**Outward shift of the neighbours, defect formation energy and maximum shift of a host atom of point defects in crystals that contain molybdenum**

Here 11 point defects in crystals that contain molybdenum appear with their outward shift of the neighbours, defect formation energy and maximum shift of a host atom, each computed with MACE-MPA-0+D3(BJ) using MACE.

| crystal | crystal structure | defect | mean outward shift of neighbours (Å) | defect formation energy (eV) | max. shift of a host atom (Å) |
|---|---|---|---|---|---|
| Mo4Te3Se4S | P3m1 | Se-on-S antisite, cell of 48 atoms | 0.127 | 0.25 | 0.13 |
| WMo3S8 | Pmm2 | W-on-Mo antisite (site 3 of 3), cell of 24 atoms | 0.000 | 0.11 | 0.02 |
| MoSe2 | P6_3/mmc | Se vacancy, cell of 23 atoms | −0.019 | 1.87 | 0.04 |
| MoSeS | P-3m1 | S-on-Mo antisite (next to 6 Se), cell of 36 atoms | 0.007 | 4.10 | 0.29 |
| WMoSe4 | P-6m2 | Mo vacancy, cell of 23 atoms | −0.131 | 3.90 | 0.13 |
| Mo2TeSe2S | P2_1/m | S vacancy, cell of 23 atoms | −0.007 | 3.10 | 0.08 |
| WMo3Se2S6 | P-6m2 | Mo vacancy (site 1 of 2), cell of 35 atoms | −0.101 | 5.27 | 0.11 |
| WMoTe2S2 | P3m1 | Mo vacancy, cell of 23 atoms | −0.106 | 2.82 | 0.28 |
| Mo4Te2Se5S | Pm | Se-on-Te antisite (site 2 of 2), cell of 24 atoms | −0.015 | −0.78 | 0.03 |
| Mo2Se3S | P3m1 | S vacancy, cell of 23 atoms | 0.009 | 3.33 | 0.03 |
| WMoSeS3 | P3m1 | Se-on-Mo antisite (next to 6 S), cell of 36 atoms | 0.071 | 5.12 | 0.22 |

The table reveals no clear link between the outward shift of the neighbours and the defect formation energy.